For 10 germanium vacancies, the outward shift of the neighbours, maximum shift of a host atom and defect formation energy listed here were obtained from calculations with PET-OMAD-S, carried out in UPET 0.3.1.

```
crystal     crystal structure                                       defect  mean outward shift of neighbours (Å)  max. shift of a host atom (Å)  defect formation energy (eV)
Ge7Pb                    P3m1   Ge vacancy (site 2 of 7), cell of 31 atoms                                 -0.42                            0.5                           2.0
Si3Ge2SnC2               P3m1   Ge vacancy (3-fold site), cell of 31 atoms                                 -0.52                            0.5                           1.1
Si3Ge7                   Imm2   Ge vacancy (site 1 of 4), cell of 29 atoms                                 -0.61                            2.2                           2.4
MoSiGe                   I4mm                 Ge vacancy, cell of 26 atoms                                  0.00                            0.2                           1.9
Si2GeC                   P3m1   Ge vacancy (site 2 of 3), cell of 35 atoms                                 -0.55                            1.6                          -1.4
Ta3Ge                   Pm-3n                 Ge vacancy, cell of 31 atoms                                  0.00                            0.0                           3.4
SiGe                       Cm   Ge vacancy (site 5 of 6), cell of 35 atoms                                 -0.45                            1.0                           2.9
Ru4Si3Ge                   R3                 Ge vacancy, cell of 31 atoms                                 -0.06                            0.1                           2.5
Si4Ge5Sn                  I-4  Ge vacancy (next to 4 Si), cell of 39 atoms                                 -0.53                            0.5                           2.9
NiRuSiGe                 P2_1                 Ge vacancy, cell of 31 atoms                                 -0.05                            0.2                           1.5
```

Taken as a whole, the table shows a smaller outward shift of the neighbours for crystals whose maximum shift of a host atom is larger. An exception is found in the Ge vacancy in SiGe and the Ge vacancy in Si4Ge5Sn. The maximum shift of a host atom of the Ge vacancy in SiGe is larger (1.0 Å against 0.5 Å), but its outward shift of the neighbours, at -0.45 Å, is larger than that of the Ge vacancy in Si4Ge5Sn, at -0.53 Å. The energies given here are for neutral defects and assume exchange of atoms with the pure elements.